The following table summarises the shear modulus, elastic constant C44 and elastic constant C11 obtained so far for 11 crystals that contain indium. Every value comes from a calculation with PET-OMAD-S, run in UPET.

| crystal | structure | shear modulus (GPa) | C44 (GPa) | C11 (GPa) |
|---|---|---|---|---|
| Ga2InAs3 | P3m1 | 31 | 26.54 | 104.52 |
| In2HgTe4 | I-42m | 14 | 17.99 | 39.48 |
| Al2InAs2N | I-4m2 | 34 | 41.10 | 145.65 |
| K2InAgBr6 | Fm-3m | 10 | 6.99 | 48.08 |
| In2S3 | R-3c | 24 | 19.92 | 121.09 |
| In2AgSn2 | I4/mmm | 10 | 13.55 | 67.89 |
| In5As2PN2 | R3m | 26 | 21.91 | 105.90 |
| AlGa2InP4 | P-4m2 | 38 | 49.51 | 134.47 |
| Ga5InAs6 | P3m1 | 34 | 28.39 | 108.46 |
| In3Sb2P | P3m1 | 21 | 18.27 | 77.51 |
| AlInB2N4 | R3m | 64 | 77.78 | 264.02 |

The elastic constant C11 ranges from 39.48 GPa for In2HgTe4 up to 264.02 GPa for AlInB2N4. As the elastic constant C44 becomes higher, the elastic constant C11 generally becomes higher as well, though a few crystals may depart from this pattern. The comparison between Ga2InAs3 and In2S3 runs the other way. Although the elastic constant C44 of Ga2InAs3 is higher, at 26.54 GPa against 19.92 GPa, its elastic constant C11 is lower, at 104.52 GPa against 121.09 GPa. The mean elastic constant C11 of the 3 crystals that contain aluminium is 181.38 GPa. The crystals that remain have a mean elastic constant C11 of 84.12 GPa. It should be kept in mind that these calculations say nothing about whether every crystal listed can be synthesised, and some are known only from theory.